Calculated ionisation energy, minimum direct gap and electron affinity of films with (110) faces

The table below lists the ionisation energy, minimum direct gap and electron affinity of 6 films with (110) faces, all calculated with PBE+D3 in PySCF 2.15.1. These calculations start from crystal structures that had been relaxed with another method, namely PBEsol.

| crystal | crystal structure | film | ionisation energy (eV) | minimum direct gap (eV) | electron affinity (eV) |
|---|---|---|---|---|---|
| GaP(110) | zinc blende | 7.7 Å | 5.36 | 1.855 | 4.122 |
| InAs(110) | – | 9 Å, As at the surface | 4.90 | 0.896 | 4.000 |
| In2SbAs(110) | – | 9 Å, Sb at the surface | 4.41 | 0.673 | 3.737 |
| In2SbP(110) | – | 8 Å, Sb at the surface | 4.24 | 0.717 | 3.720 |
| LiCl(110) | rock salt | 3.6 Å | 7.17 | 5.322 | 1.844 |
| RbBr(110) | CsCl type | 8.6 Å | 5.23 | 3.654 | 1.575 |

The minimum direct gap and the ionisation energy tend to rise together in this table, although not without exception. Compared with In2SbAs(110), In2SbP(110) has the larger minimum direct gap (0.717 eV against 0.673 eV), yet its ionisation energy of 4.24 eV is lower than the 4.41 eV of In2SbAs(110). Averaged over the 3 crystals that contain indium, the ionisation energy is 4.52 eV, compared with 5.92 eV for the remaining crystals. The highest ionisation energy in this table is that of LiCl(110), 7.17 eV, while the lowest is that of In2SbP(110), 4.24 eV.